For 16 crystals of space group R3c I calculated the minimum direct gaps with PBE, using GPAW. The results are in the table below. The crystal structures were relaxed with PBEsol before these calculations. The mean atomic mass is not a calculated result. It follows from the formula.

| crystal | minimum direct gap (eV) | mean atomic mass (u) |
|---|---|---|
| ScAlO3 | 4.800 | 24.0 |
| ScInO3 | 2.880 | 41.6 |
| NaNbO3 | 2.708 | 32.8 |
| CdTiO3 | 2.564 | 41.7 |
| Li3SbS3 | 2.541 | 34.1 |
| Na3AsS3 | 2.364 | 34.3 |
| AlBiS3 | 1.767 | 66.4 |
| ZnGeO3 | 1.678 | 37.2 |
| Au3AsS3 | 1.462 | 108.9 |
| Ag3AsS3 | 1.427 | 70.7 |
| Cu3AsS3 | 1.374 | 51.7 |
| Au3SbS3 | 1.329 | 115.5 |
| Cu3SbS3 | 1.225 | 58.4 |
| In3SbS3 | 1.124 | 80.3 |
| Ag3SbS3 | 1.019 | 77.4 |
| CdSnO3 | 0.829 | 55.8 |

As a rule, the larger the minimum direct gap, the lower the mean atomic mass, although the trend is not strict. One exception is Au3AsS3: its minimum direct gap is larger than that of CdSnO3 (1.462 eV against 0.829 eV), yet its mean atomic mass is higher (108.9 u against 55.8 u). ScInO3 and Li3SbS3 likewise do not fit. Of the two, ScInO3 has the larger minimum direct gap, 2.880 eV as opposed to 2.541 eV, yet I get a mean atomic mass of 41.6 u for ScInO3, which is higher than the 34.1 u of Li3SbS3. Down the group there is no simple trend in minimum direct gap: Cu3SbS3 1.225 eV, Ag3SbS3 1.019 eV, Au3SbS3 1.329 eV. Minimum direct gap ranges from 0.829 eV for CdSnO3 up to 4.800 eV for ScAlO3.